Calculated with PET-OMat-S in UPET: minimum optical phonon frequency, volume per atom and maximum zone-centre phonon frequency without LO shift for 9 crystals that contain cadmium.

| crystal | structure | min. optical phonon at Γ (cm⁻¹) | volume per atom (Å³) | max. phonon at Γ, no LO shift (cm⁻¹) |
|---|---|---|---|---|
| Cd2WGeO6 | R3 | 70.3 | 14.174 | 779 |
| CaCdPt2 | Heusler | 61.1 | 19.357 | 222 |
| ZnCdTe2 | P-4m2 | 43.5 | 32.823 | 162 |
| Cd2Ge2Te2SeS | Pmm2 | -177.3 | 27.180 | 258 |
| CsYCd8 | C2/m | 23.4 | 33.961 | 144 |
| Na2Cd2TeC | Pmm2 | -35.4 | 25.733 | 572 |
| CdPb3Te3Se | Pmmm | -44.7 | 32.397 | 120 |
| Mg4CdSe4S | Imm2 | 42.3 | 26.752 | 337 |
| Cd2Ge2AsP3 | C2 | 55.6 | 23.884 | 355 |

- CsYCd8 has the largest volume per atom at 33.961 Å³. Cd2WGeO6 has the smallest volume per atom at 14.174 Å³.
- A larger volume per atom generally goes with a lower maximum zone-centre phonon frequency without LO shift here, though not in every case.
- Compare Na2Cd2TeC and CaCdPt2. Na2Cd2TeC has a larger volume per atom (25.733 Å³ vs 19.357 Å³), but its maximum zone-centre phonon frequency without LO shift is higher: 572 cm⁻¹ vs 222 cm⁻¹.
- The 3 crystals that contain germanium have a mean volume per atom of 21.746 Å³, the rest 28.504 Å³.

Negative frequencies in the table stand for imaginary modes, so the structure is not stable in this form.